Crystals of space group Pm that contain oxygen: band gaps

I calculated the band gaps of 7 crystals of space group Pm that contain oxygen with HSE06, using VASP, and the values are collected in the table below. All structures had been relaxed with PBE first, and I used them as they were. Keep in mind that the mean atomic mass is not a computed result. It is fixed by the composition.

```
crystal         mean atomic mass (u)  band gap (eV)
Zn3AlGaO6                      35.35          2.944
La2LuAlO6                      57.58          5.207
Li4Mn3FeAs4O16                 28.72          2.492
TiSi2SnO8                      29.23          3.160
LaLu2YO6                       67.38          5.055
BaSrTi2O6                      41.67          3.597
La3LuO6                        68.77          5.278
```

As far as I can see, band gap and mean atomic mass tend to rise together here. One case that goes against this is La2LuAlO6 and LaLu2YO6: La2LuAlO6 has the larger band gap of the two (5.207 eV against 5.055 eV), yet its mean atomic mass of 57.58 u is lower than the 67.38 u of LaLu2YO6. La3LuO6 comes out on top in band gap at 5.278 eV, while Li4Mn3FeAs4O16 sits at the bottom with 2.492 eV. For the 3 crystals that contain lanthanum I get a mean band gap of 5.180 eV, against 3.048 eV for all the others.